Calculated band gaps of crystals that contain sulfur

Calculated with HSE06 in VASP, the band gaps of 10 crystals that contain sulfur are collected in the table below. The crystal structures had been relaxed with LDA before these calculations. The column of mean atomic mass needs no calculation, since it follows from the formula.

```
crystal      structure  mean atomic mass (u)  band gap (eV)
Mg3Zn2Cd3S8         Pm                 49.84            3.2
Zn4SeS3           P3m1                 54.58            3.1
CdZnS2           P-4m2                 60.48            2.8
Ga2S3             Imm2                 47.13            2.6
ZrTiPb2S2O4       I4mm                 68.16            2.2
Cd4SeS3           P3m1                 78.10            2.0
ScCdS2Cl          P2/m                 51.39            1.9
Sr2ZrHfS6         I4/m                 63.73            1.7
PbS          rock salt                119.63            0.6
Sn2Pb2SeS3        Fmm2                103.37            0.0
```

In general, a larger band gap goes with a lower mean atomic mass in this table. With a band gap of 3.1 eV, Zn4SeS3 exceeds Ga2S3 (2.6 eV) in this respect, yet the mean atomic mass of Zn4SeS3, 54.58 u, is higher than that of Ga2S3, 47.13 u. Among these crystals, Mg3Zn2Cd3S8 has the largest band gap, at 3.2 eV, while Sn2Pb2SeS3 has the smallest, at 0.0 eV.